**Calculated values of distance to the site's neighbours, density of states near the Fermi level and substitution energy for point defects in crystals that contain zirconium**

Using Quantum ESPRESSO with PBEsol, I obtained the distance to the site's neighbours, density of states near the Fermi level and substitution energy of 9 point defects in crystals that contain zirconium, listed in the table below.

```json
[
  {"crystal": "Zr2CN", "crystal structure": "P4/mmm", "defect": "Sc-doped, cell of 32 atoms", "mean distance to neighbours (Å)": 2.3035, "DOS within 0.4 eV of the Fermi level (states/eV per atom)": 0.220, "substitution energy (eV)": -0.09},
  {"crystal": "Zr3NbC4", "crystal structure": "R-3m", "defect": "Ta-doped, cell of 32 atoms", "mean distance to neighbours (Å)": 2.2551, "DOS within 0.4 eV of the Fermi level (states/eV per atom)": 0.252, "substitution energy (eV)": 0.38},
  {"crystal": "ZrHfN2", "crystal structure": "P4/nmm", "defect": "C-doped, cell of 32 atoms", "mean distance to neighbours (Å)": 2.2518, "DOS within 0.4 eV of the Fermi level (states/eV per atom)": 0.296, "substitution energy (eV)": 1.51},
  {"crystal": "Zr2TaNbN4", "crystal structure": "Pmm2", "defect": "Bi-doped, cell of 32 atoms", "mean distance to neighbours (Å)": 2.3952, "DOS within 0.4 eV of the Fermi level (states/eV per atom)": 0.340, "substitution energy (eV)": 6.45},
  {"crystal": "ZrNbCN", "crystal structure": "P4/mmm", "defect": "B-doped, +3.6% biaxial strain in the (001) plane, cell of 32 atoms", "mean distance to neighbours (Å)": 2.3114, "DOS within 0.4 eV of the Fermi level (states/eV per atom)": 0.372, "substitution energy (eV)": -0.05},
  {"crystal": "ZrAl3", "crystal structure": "Cu3Au type", "defect": "Hf-doped, cell of 32 atoms", "mean distance to neighbours (Å)": 2.8697, "DOS within 0.4 eV of the Fermi level (states/eV per atom)": 0.426, "substitution energy (eV)": 0.40},
  {"crystal": "Zr3Ti2Si3", "crystal structure": "P6_3/mcm", "defect": "Hf-doped, cell of 32 atoms", "mean distance to neighbours (Å)": 2.7452, "DOS within 0.4 eV of the Fermi level (states/eV per atom)": 0.574, "substitution energy (eV)": 0.26},
  {"crystal": "Zr3Au", "crystal structure": "Pm-3n", "defect": "Ag-doped, cell of 32 atoms", "mean distance to neighbours (Å)": 3.0626, "DOS within 0.4 eV of the Fermi level (states/eV per atom)": 0.973, "substitution energy (eV)": 1.34},
  {"crystal": "ScZrCo4", "crystal structure": "F-43m", "defect": "Pd-doped, cell of 24 atoms", "mean distance to neighbours (Å)": 2.5036, "DOS within 0.4 eV of the Fermi level (states/eV per atom)": 1.175, "substitution energy (eV)": -0.09}
]
```

I obtain the largest distance to the site's neighbours for Ag-doped Zr3Au, with 3.0626 Å, and the smallest for C-doped ZrHfN2, with 2.2518 Å. The density of states near the Fermi level and the distance to the site's neighbours mostly rise together in this table: a higher density of states near the Fermi level usually goes with a larger distance to the site's neighbours. For C-doped ZrHfN2 and Sc-doped Zr2CN, the trend is reversed: C-doped ZrHfN2 has the higher density of states near the Fermi level of the two (0.296 states/eV per atom and 0.220 states/eV per atom), but the distance to the site's neighbours of C-doped ZrHfN2 (2.2518 Å) is smaller than that of Sc-doped Zr2CN (2.3035 Å). The defects are neutral, and their energies are for atoms exchanged with the pure elements.